Each of the 13 films that contain sulfur in the table was calculated with LDA in VASP, and the columns give the resulting band gap and ionisation energy. The crystal structures were relaxed beforehand with a different method, PBEsol.

```
crystal             crystal structure                     film  band gap (eV)  ionisation energy (eV)
K3Na2Bi5S10(11-20)                  –  10 Å, Na at the surface           1.03                     5.0
PtSnS4(110)                      Imma                   10.2 Å           0.56                     6.0
PbSnS2(10-10)                    R-3m                    8.3 Å           0.36                     4.8
AlPS4(100)                        I-4                    8.3 Å           1.89                     6.6
Ge3TeSeS(010)                      Cm                    9.9 Å           0.58                     5.0
AlAgSeS(010)                       Cc                    4.1 Å           2.45                     6.3
Zn2SeS(11-20)                    P3m1                    7.8 Å           2.33                     6.2
GeSnSeS(11-20)                    R3m                    8.0 Å           0.71                     4.9
ThS2(001)                        Pnma                   12.8 Å           1.46                     5.4
Pb2SeS(11-20)                    P3m1                    6.3 Å           0.40                     4.8
Pb3SeS2(010)                     Immm                   12.0 Å           0.95                     4.7
SiS2(110)                       I-42d                    9.7 Å           2.35                     6.9
Na4SnS4(001)                  P-42_1c                   10.4 Å           1.98                     6.1
```

The band gap ranges from 0.36 eV for PbSnS2(10-10) to 2.45 eV for AlAgSeS(010). As a tendency, the ionisation energy grows with the band gap across these crystals. Against this tendency, Pb3SeS2(010) combines a larger band gap than PtSnS4(110) (0.95 eV against 0.56 eV) with an ionisation energy that is lower (4.7 eV against 6.0 eV). A mean band gap of 0.57 eV holds for the 3 crystals that contain lead, and a mean of 1.53 eV for all others.